This table contains mean nearest-neighbour distance and minimum optical phonon frequency of 15 crystals that contain fluorine, computed at the PBE level with VASP.

| crystal | structure | mean nearest-neighbour distance (Å) | min. optical phonon at Γ (cm⁻¹) |
|---|---|---|---|
| Cs2BrF | R-3m | 3.27 | 40.54 |
| BaCeO2F2 | R3m | 2.36 | 81.73 |
| KAgGeF6 | F-43m | 2.04 | -47.84 |
| KYF4 | R-3m | 2.32 | 87.03 |
| KCaF3 | cubic perovskite | 2.43 | -36.48 |
| LiAgF2 | R-3m | 2.06 | 87.62 |
| K2NaFeF6 | Fm-3m | 2.20 | -46.32 |
| MgF2 | P4_2/mnm | 2.01 | 91.48 |
| NaMnF3 | cubic perovskite | 2.27 | -108.19 |
| MgCdF4 | Cmmm | 2.06 | 63.35 |
| KZnF3 | cubic perovskite | 2.24 | 115.50 |
| Rb2PtF6 | P-3m1 | 2.22 | 54.80 |
| BaClF | P4/nmm | 2.86 | 76.92 |
| YTaN2F2 | P-4m2 | 2.10 | 45.03 |
| NaSbF4 | R-3m | 2.30 | -126.09 |

KZnF3 shows the highest minimum optical phonon frequency of the table and NaSbF4 the lowest. Within this set, the minimum optical phonon frequency and the mean nearest-neighbour distance vary without a clear connection. A mean minimum optical phonon frequency of -93.53 cm⁻¹ is found for the 3 crystals that contain sodium. For the others, the mean is 54.97 cm⁻¹. The structure is not stable in this form wherever an imaginary phonon frequency is found. In the table, these frequencies are given as negative numbers.